Calculated with PBE+D4 in VASP 6.6.1, the Fermi velocity and density of states near the Fermi level of 7 crystals that contain silver are collected in the table below. The crystal structures had been relaxed with PBEsol before these calculations.

```
crystal,structure,mean Fermi velocity (×10⁵ m/s),DOS within 0.2 eV of the Fermi level (states/eV per atom)
Mg2CdAg,Heusler,12.6,0.27
InAgAu,half-Heusler,11.5,0.38
Li2AlAg,F-43m,10.0,0.32
Li3Ag,Fm-3m,7.5,0.38
SrIn2Ag,P4/mmm,6.9,0.36
BaGaAg2,R-3m,5.6,0.56
SrZn2Ag,P4/mmm,5.2,0.53
```

Where the Fermi velocity is higher, the density of states near the Fermi level tends to be lower. InAgAu and SrIn2Ag go against this tendency. The Fermi velocity of InAgAu is higher (11.5 ×10⁵ m/s against 6.9 ×10⁵ m/s), but its density of states near the Fermi level is higher (0.38 states/eV per atom against 0.36 states/eV per atom).